The table below lists the maximum gap near the Fermi level and maximum atomic spin moment of 10 germanium vacancies, all calculated with HSE06 in VASP. The atomic positions and cell shapes were taken from PBEsol relaxations done beforehand.

| crystal | crystal structure | defect | max. gap near the Fermi level (eV) | max. spin moment of an atom (μB) |
|---|---|---|---|---|
| Ge | P6_3/mmc | Ge vacancy, +1.5% biaxial strain in the (0001) plane, cell of 35 atoms | 0.393 | 0.0 |
| Si3Ge | P-4m2 | Ge vacancy, cell of 63 atoms | 0.408 | 0.0 |
| GeSeS | – | Ge vacancy, sheet, cell of 35 atoms | 0.514 | 0.1 |
| Si3Ge3N8 | C2 | Ge vacancy (site 2 of 2), cell of 27 atoms | 2.101 | 0.5 |
| Ge3SnO8 | Immm | Ge vacancy (site 2 of 2), cell of 35 atoms | 0.873 | 0.6 |
| Mg2GeSnO6 | R3 | Ge vacancy, cell of 39 atoms | 2.148 | 0.6 |
| GeSnO4 | Pnc2 | Ge vacancy, cell of 23 atoms | 1.426 | 0.7 |
| Ge2SiN4 | P2_1/m | Ge vacancy (site 1 of 2), cell of 27 atoms | 1.969 | 0.8 |
| Si2GeN4 | Pm | Ge vacancy (site 2 of 2), cell of 27 atoms | 3.199 | 0.8 |
| SiGe5N8 | Pm | Ge vacancy (site 5 of 5), cell of 27 atoms | 1.514 | 0.8 |

Where the maximum atomic spin moment is larger, the maximum gap near the Fermi level is usually larger too. One pair that goes against it is the Ge vacancy in GeSnO4 and the Ge vacancy in Si3Ge3N8. Although the Ge vacancy in GeSnO4 has the larger maximum atomic spin moment, 0.7 μB compared with 0.5 μB, its maximum gap near the Fermi level of 1.426 eV is smaller than the 2.101 eV of the Ge vacancy in Si3Ge3N8.

The Ge vacancy in SiGe5N8 and the Ge vacancy in Mg2GeSnO6 likewise do not follow the rule. The maximum atomic spin moment of the Ge vacancy in SiGe5N8 is 0.8 μB and thus larger than that of the Ge vacancy in Mg2GeSnO6 at 0.6 μB, whereas the maximum gap near the Fermi level of the Ge vacancy in SiGe5N8, 1.514 eV, is smaller than that of the Ge vacancy in Mg2GeSnO6, 2.148 eV. Splitting the table helps: the 4 entries that contain nitrogen average 2.196 eV in maximum gap near the Fermi level, the remaining ones 0.960 eV. Of all the crystals listed, the Ge vacancy in Si2GeN4 has the largest maximum gap near the Fermi level (3.199 eV) and the Ge vacancy in Ge the smallest maximum gap near the Fermi level (0.393 eV).